## Calculated volume per atom, Young's modulus and band gap of crystals of three elements

The volume per atom, Young's modulus and band gap of 8 crystals of three elements have been calculated with MS2, using VASP. The results are collected in the following table.

```
crystal         structure  volume per atom (Å³)  Young's modulus (GPa)  band gap (eV)
CsCdCl3  cubic perovskite                  29.2                   42.0          2.237
CsPbCl3  cubic perovskite                  36.4                   27.3          2.219
CsSnCl3  cubic perovskite                  34.3                   27.2          0.839
Sc3InN4             Pm-3m                  11.8                  356.2          0.658
ScInN2             P4/mmm                  12.1                  307.7          0.602
ZrPdSn       half-Heusler                  21.1                  163.8          0.471
ScIn3N4             Pm-3m                  12.3                  272.2          0.209
Ca3GeAs             Pm-3m                  32.8                   53.4          0.000
```

For Sc3InN4 a Young's modulus of 356.2 GPa was obtained, the highest in the set, and for CsSnCl3 one of 27.2 GPa, the lowest. A tendency is seen for the volume per atom to fall as the Young's modulus rises: a higher Young's modulus mostly goes with a smaller volume per atom. An exception is found in CsPbCl3 and CsSnCl3: the Young's modulus of CsPbCl3 is higher (27.3 GPa against 27.2 GPa), yet its volume per atom is larger (36.4 Å³ against 34.3 Å³). Averaged over the 3 crystals that contain indium, the Young's modulus is 312.0 GPa, while the remaining crystals average 62.7 GPa.